For 10 crystals that contain cadmium, the Poisson's ratio and longitudinal speed of sound were calculated with LAMMPS at the Stillinger-Weber level. The results are given in the table.

| crystal | structure | Poisson's ratio | longitudinal speed of sound (km/s) |
|---|---|---|---|
| CdHg4Te5 | I-4m2 | 0.338 | 2.871 |
| ZnCd2Hg3Te6 | Cm | 0.328 | 3.098 |
| ZnCd6Hg3Te8Se2 | C2 | 0.311 | 3.313 |
| CdHgTeSe | P3m1 | 0.310 | 3.244 |
| ZnCd2Te2Se | P3m1 | 0.294 | 3.783 |
| Cd4HgTe2Se3 | Cm | 0.291 | 3.557 |
| Cd3HgTeSeS2 | Amm2 | 0.282 | 3.871 |
| Cd4Te2SeS | R3m | 0.278 | 3.798 |
| Zn2Cd4TeS5 | P3m1 | 0.276 | 5.037 |
| Cd4Hg2SeS5 | P3m1 | 0.273 | 4.232 |

Crystals with a higher longitudinal speed of sound tend to have a lower Poisson's ratio. A departure from this tendency is seen for ZnCd6Hg3Te8Se2 and CdHgTeSe. Although the longitudinal speed of sound of ZnCd6Hg3Te8Se2 (3.313 km/s) is higher than that of CdHgTeSe (3.244 km/s), its Poisson's ratio is higher, at 0.311 against 0.310. The 4 crystals that contain sulfur have a mean Poisson's ratio of 0.277, while the mean for the others is 0.312.